### Calculated mean nearest-neighbour distance and surface energy for films that contain cobalt

For 11 films that contain cobalt, we calculated the mean nearest-neighbour distance and surface energy with PBE in VASP, and the results are listed in the table.

| crystal | crystal structure | film | mean nearest-neighbour distance (Å) | surface energy (J/m²) |
|---|---|---|---|---|
| CoIrSi2(010) | Pmc2_1 | 12.4 Å | 2.29 | 2.680 |
| Al2CoRu(110) | Heusler | 6.2 Å | 2.51 | 2.254 |
| Al2CoRh(110) | P4/mmm | 4.2 Å | 2.47 | 2.064 |
| MnFe2CoNi2(001) | P2/m | 18.3 Å | 2.44 | 1.840 |
| CoNiSi4(100) | Pmmn | 3.8 Å | 2.30 | 1.450 |
| CoAuSi2(010) | Pmc2_1 | 6.0 Å | 2.33 | 1.329 |
| CoIrSi4(101) | P4/mmm | 6.4 Å | 2.31 | 1.121 |
| CoPtSi2(001) | P2_1 | 9.6 Å | 2.35 | 1.071 |
| CoPdO2(100) | R-3m | 7.2 Å | 1.91 | 1.022 |
| CoNiAs2(11-20) | P-3m1 | 9.0 Å | 2.33 | 1.002 |
| CaCo2As2(101) | I4/mmm | 7.5 Å | 2.40 | 0.957 |

Of all the crystals listed, CoIrSi2(010) has the highest surface energy (2.680 J/m²) and CaCo2As2(101) the lowest (0.957 J/m²). In this table there is no clear relation between surface energy and mean nearest-neighbour distance. The surface energy hardly differs between CoPdO2(100) (1.022 J/m²) and CoNiAs2(11-20) (1.002 J/m²). The mean nearest-neighbour distance, on the other hand, does: 1.91 Å against 2.33 Å.